### Computed density of states near the Fermi level, elastic constant C44 and volume per atom of crystals that contain palladium

We calculated the density of states near the Fermi level, elastic constant C44 and volume per atom of 12 crystals that contain palladium with r2SCAN in VASP 6.6.1. The table reports the results.

```
crystal   structure  DOS within 0.2 eV of the Fermi level (states/eV per atom)  C44 (GPa)  volume per atom (Å³)
CdPd         P4/mmm                                                      0.248      70.97                 17.05
Ti3Pd5       P4/mmm                                                      0.618      62.33                 15.40
CuPd2Sn      P4/mmm                                                      0.393      62.58                 15.41
Hf3Pd5       P4/mmm                                                      0.467      56.32                 17.10
PdSe       P4_2/mmc                                                      0.299       7.99                 21.87
CdPd        WC type                                                      0.372      48.27                 17.37
CuPd      CsCl type                                                      0.850      98.03                 13.28
TiPd3    Cu3Au type                                                      0.495     118.10                 14.79
Pd3Ru    Cu3Au type                                                      1.470     121.11                 14.56
ZrPd3    Cu3Au type                                                      0.417      97.75                 16.02
AlPd3    Cu3Au type                                                      0.754      90.20                 14.54
NiPd         P4/mmm                                                      1.287     119.08                 12.94
```

Crystals with a larger volume per atom tend to have a lower elastic constant C44. CdPd (P4/mmm) and Ti3Pd5 form an exception. The volume per atom of CdPd (P4/mmm) (17.05 Å³) is larger than that of Ti3Pd5 (15.40 Å³). Even so, the elastic constant C44 of CdPd (P4/mmm) (70.97 GPa) is higher than that of Ti3Pd5 (62.33 GPa). Of all crystals in the table, Pd3Ru has the highest elastic constant C44, at 121.11 GPa. The lowest elastic constant C44 belongs to PdSe, at 7.99 GPa.